Listed here are 9 crystals of space group R-3m that contain platinum with their mean nearest-neighbour distance, degree of spin polarisation near the Fermi level and maximum atomic spin moment, calculated at the PBEsol level using VASP 6.6.1.

| crystal | mean nearest-neighbour distance (Å) | degree of spin polarisation (%) | max. spin moment of an atom (μB) |
|---|---|---|---|
| CoCu4Pt | 2.35 | 59 | 1.52 |
| CrPtO2 | 1.97 | 1 | 2.77 |
| Ni3Pt | 2.47 | 77 | 0.71 |
| NiAgPt2 | 2.62 | 61 | 0.78 |
| CoNi2Pt | 2.47 | 72 | 1.78 |
| MnGa2Pt4Re | 2.59 | 8 | 3.62 |
| MnFeCo3Pt3 | 2.61 | 40 | 3.03 |
| FeCo2Pt4 | 2.61 | 54 | 2.85 |
| Zr2FePt3 | 2.68 | 42 | 2.32 |

I find no clear connection between the mean nearest-neighbour distance and the maximum atomic spin moment of these crystals. The mean nearest-neighbour distance ranges from 1.97 Å for CrPtO2 to 2.68 Å for Zr2FePt3.